**Table of mean nearest-neighbour distance and minimum direct gap for crystals of two elements**

Here are mean nearest-neighbour distance and minimum direct gap for 11 crystals of two elements. The calculations used PBE+D3 and were carried out in GPAW 26.7.0. The mean atomic mass follows directly from the formula of each crystal.

| crystal | structure | mean atomic mass (u) | mean nearest-neighbour distance (Å) | minimum direct gap (eV) |
|---|---|---|---|---|
| BN | zinc blende | 12 | 1.5652 | 8.8 |
| MgBr2 | R-3m | 61 | 2.6857 | 4.3 |
| LiC | Immm | 9 | 1.7221 | 3.5 |
| AlP | zinc blende | 29 | 2.3742 | 3.2 |
| AlP | wurtzite | 29 | 2.3718 | 2.4 |
| AsI3 | R-3 | 114 | 2.8319 | 2.1 |
| SbI3 | R-3 | 126 | 3.0277 | 2.1 |
| AlSb | wurtzite | 74 | 2.6744 | 1.0 |
| Cu2S | R-3m | 53 | 2.2141 | 0.7 |
| CdSe | zinc blende | 96 | 2.6417 | 0.6 |
| CdTe | P6_422 | 120 | 2.8459 | 0.4 |

A larger mean nearest-neighbour distance tends to go with a higher mean atomic mass. Compare MgBr2 with CdSe. The mean nearest-neighbour distance of MgBr2, 2.6857 Å, is larger than the 2.6417 Å of CdSe. The mean atomic mass of MgBr2, 61 u, is lower than the 96 u of CdSe. This goes against the tendency. The mean nearest-neighbour distance ranges from 1.5652 Å for BN to 3.0277 Å for SbI3.